**A comparison of density, minimum optical phonon frequency, volume per atom and maximum zone-centre phonon frequency without LO shift in crystals that contain aluminium**

The table below lists the density, minimum optical phonon frequency, volume per atom and maximum zone-centre phonon frequency without LO shift of 11 crystals that contain aluminium, calculated with MACE-MPA-0 in MACE 0.3.16.

```
crystal             density (g/cm³)  min. optical phonon at Γ (cm⁻¹)  volume per atom (Å³)  max. phonon at Γ, no LO shift (cm⁻¹)
CaHfAl2O6 (P4/mmm)              6.1                             −179                  10.0                                821.36
Al3Cu2Rh (Fmm2)                 6.1                              −36                  14.1                                369.02
AlCo (P2_13)                    5.9                              134                  12.1                                359.88
BaNbAl2O6 (I-42m)               5.7                             −285                  11.1                                672.11
LuSc2AlO6 (R3)                  5.7                              156                  11.4                                641.22
AlGa4N5 (R3m)                   5.4                               84                  11.5                                755.45
Al3Cu2AgO6 (C2/m)               5.3                               78                  10.7                                699.35
Al2In4Sb5N (P3m1)               5.1                              −40                  30.6                                672.10
AlInAs2 (R3m)                   4.6                               56                  26.3                                338.11
Al4InSbAs4 (Imm2)               4.2                               52                  25.7                                335.63
AlGaBP3 (P3m1)                  3.1                               87                  17.7                                547.77
```

On the whole, a higher maximum zone-centre phonon frequency without LO shift is accompanied by a smaller volume per atom. Al2In4Sb5N and AlCo go against this tendency. Al2In4Sb5N has the higher maximum zone-centre phonon frequency without LO shift of the two (672.10 cm⁻¹ against 359.88 cm⁻¹). Yet its volume per atom is larger: 30.6 Å³ against 12.1 Å³.

Another departure is seen for AlGa4N5 relative to BaNbAl2O6, where a higher maximum zone-centre phonon frequency without LO shift of 755.45 cm⁻¹, against 672.11 cm⁻¹, is accompanied by a volume per atom that is larger (11.5 Å³ as opposed to 11.1 Å³ for BaNbAl2O6). The 4 crystals that contain oxygen have a mean maximum zone-centre phonon frequency without LO shift of 708.51 cm⁻¹, compared with 482.57 cm⁻¹ for the remaining ones. The phonon frequencies are tabulated with imaginary values given as negative numbers. Any such value means that the structure, in this form, is not stable. Whether all of these crystals can actually be made is not shown by calculations of this kind, and some of them exist only on paper.